The following 10 crystals of space group Pm were calculated with MACE-MPA-0 in MACE 0.3.16, and the table gives their density, formation energy and volume per atom. The results say nothing about whether every crystal listed can be produced. Some of them exist only on paper.

```
crystal       density (g/cm³)  formation energy (eV/atom)  volume per atom (Å³)
Pd2PtRuGe4             10.241                     −0.4254                 16.21
Cu2Ag10Sn3Sb            9.311                      0.0220                 18.77
ZrTaNbMo3C6             8.993                     −0.2760                 11.16
La3LuO6                 7.088                     −3.6121                 16.11
Ni3RuSi3Ge              6.956                     −0.4825                 12.95
TiNiSiGe                5.999                     −0.3815                 14.34
MgIn2SnN4               5.836                     −0.1557                 15.25
GdYH2O4                 5.561                     −2.7772                 11.65
AlB3Sb2As2              5.073                      0.2664                 18.53
AlGaIn2As4              4.877                     −0.3054                 26.64
```

Pd2PtRuGe4 has the highest density in this set (10.241 g/cm³). The lowest value is that of AlGaIn2As4 (4.877 g/cm³). No clear relation between the formation energy and the density is apparent in this table.